Band gaps of crystals with the cubic perovskite structure

Here we list band gaps for 12 crystals with the cubic perovskite structure. The calculations used r2SCAN+D4 and were run in the unnamed plane-wave code. The column for mean atomic mass is taken from the formula. No calculation was needed for it.

| crystal | band gap (eV) | mean atomic mass (u) |
|---|---|---|
| RbCaF3 | 7.5 | 36.5 |
| BaLiF3 | 7.4 | 40.3 |
| RbZnF3 | 4.7 | 41.6 |
| TlCdF3 | 4.3 | 74.8 |
| RbCdF3 | 4.0 | 51.0 |
| BaZrO3 | 3.8 | 55.3 |
| KNiF3 | 2.5 | 31.0 |
| CsPbCl3 | 2.4 | 89.3 |
| CsPbI3 | 1.7 | 144.2 |
| BaSnO3 | 1.6 | 60.8 |
| CsSnI3 | 0.4 | 126.5 |
| CsHgBr3 | 0.0 | 114.6 |

Among these crystals, the band gap of RbCaF3 is largest, at 7.5 eV. The band gap of CsHgBr3 is smallest, at 0.0 eV. Crystals with a higher mean atomic mass mostly have a smaller band gap. There are exceptions. Compare RbZnF3 and KNiF3. RbZnF3 has the higher mean atomic mass, 41.6 u against 31.0 u. But its band gap is larger, 4.7 eV against 2.5 eV.